### Results for point defects in crystals that contain chlorine: maximum atomic spin moment, defect formation energy and maximum gap near the Fermi level

We ran PBEsol calculations in GPAW for 8 point defects in crystals that contain chlorine, and the table gives their maximum atomic spin moment, defect formation energy and maximum gap near the Fermi level.

\begin{tabular}{lrrrrr}
\hline
crystal & crystal structure & defect & max. spin moment of an atom (μB) & defect formation energy (eV) & max. gap near the Fermi level (eV) \\
\hline
Na2MnCl4 & Pbam & Cl vacancy (5-fold site), cell of 27 atoms & 4.17 & 3.83 & 1.65 \\
KICl2 & P2\_1/c & I vacancy (2-fold site), cell of 31 atoms & 0.24 & 1.64 & 1.93 \\
K2PdCl4 & P4/mmm & Pd vacancy, +0.75\% biaxial strain in the (001) plane, cell of 27 atoms & 0.23 & 3.52 & 2.34 \\
PbCl2 & Pnma & Cl vacancy (3-fold site), cell of 23 atoms & 0.14 & 3.19 & 2.41 \\
MgCdCl4 & – & Cl vacancy (next to 1 Cd and 2 Mg), sheet, cell of 23 atoms & 0.18 & 3.71 & 2.68 \\
Na2CdCl4 & Pbam & Cl interstitial, cell of 29 atoms & 0.22 & 1.15 & 2.89 \\
BaSrCl4 & P4/mmm & Cl interstitial, cell of 25 atoms & 0.21 & 0.99 & 4.78 \\
CsCl & rock salt & Cs vacancy, cell of 31 atoms & 0.05 & 5.22 & 4.98 \\
\hline
\end{tabular}

The largest maximum atomic spin moment in the table belongs to the Cl vacancy in Na2MnCl4, at 4.17 μB. At the other end is the Cs vacancy in CsCl, with 0.05 μB. Crystals with a larger maximum atomic spin moment mostly have a smaller maximum gap near the Fermi level. The Cl interstitial in Na2CdCl4 and the Cl vacancy in PbCl2 go against this. The maximum atomic spin moment is 0.22 μB for the Cl interstitial in Na2CdCl4 and 0.14 μB for the Cl vacancy in PbCl2, while the maximum gap near the Fermi level is 2.89 eV for the Cl interstitial in Na2CdCl4 and 2.41 eV for the Cl vacancy in PbCl2, so the Cl interstitial in Na2CdCl4 has the larger maximum gap near the Fermi level despite its larger maximum atomic spin moment. All defects here are neutral. Their energies are given for atoms exchanged with the pure elements.